Crystals of space group C2/c: minimum direct gap, density and Young's modulus

For 15 crystals of space group C2/c, the table lists minimum direct gap, density and Young's modulus as calculated at the PBEsol level in the unnamed plane-wave code.

| crystal | minimum direct gap (eV) | density (g/cm³) | Young's modulus (GPa) |
|---|---|---|---|
| TiO2 | 3.59 | 2.703 | 24.53 |
| LaNbS4 | 0.36 | 4.403 | 72.79 |
| MgTeH2O5 | 2.46 | 3.654 | 60.57 |
| SbO2 | 2.35 | 6.647 | 154.44 |
| AlInS2 | 0.82 | 3.672 | 28.85 |
| LaBiO4 | 1.01 | 7.780 | 138.12 |
| BaTiS4 | 1.41 | 3.245 | 33.66 |
| YNbO4 | 3.75 | 5.632 | 176.84 |
| LuBiO4 | 0.59 | 9.824 | 152.36 |
| CaCdSi2O6 | 3.80 | 4.162 | 103.79 |
| Al2SiO5 | 5.79 | 3.959 | 362.15 |
| YBiO4 | 0.85 | 7.675 | 154.51 |
| NaMgBO3 | 3.69 | 2.941 | 90.77 |
| Sr3Si2P4 | 0.97 | 3.356 | 83.39 |
| Ca2In2O5 | 1.07 | 5.304 | 127.32 |

At the top end of Young's modulus is Al2SiO5 with 362.15 GPa. At the bottom end is TiO2 with 24.53 GPa. I see a general tendency for density and Young's modulus to increase together. The tendency does not hold for LaBiO4 and Al2SiO5. Although LaBiO4 has the higher density, 7.780 g/cm³ compared with 3.959 g/cm³, its Young's modulus of 138.12 GPa is lower than the 362.15 GPa of Al2SiO5. Another case I noted: the density of AlInS2 is higher than that of NaMgBO3 (3.672 g/cm³ and 2.941 g/cm³), while its Young's modulus, at 28.85 GPa, is lower than the 90.77 GPa I obtained for NaMgBO3. Among the 3 entries that contain sulfur, the Young's modulus averages 45.10 GPa. The remaining crystals average 135.73 GPa. Some of these crystals exist only on paper, and calculations of this kind do not show which of them can be made.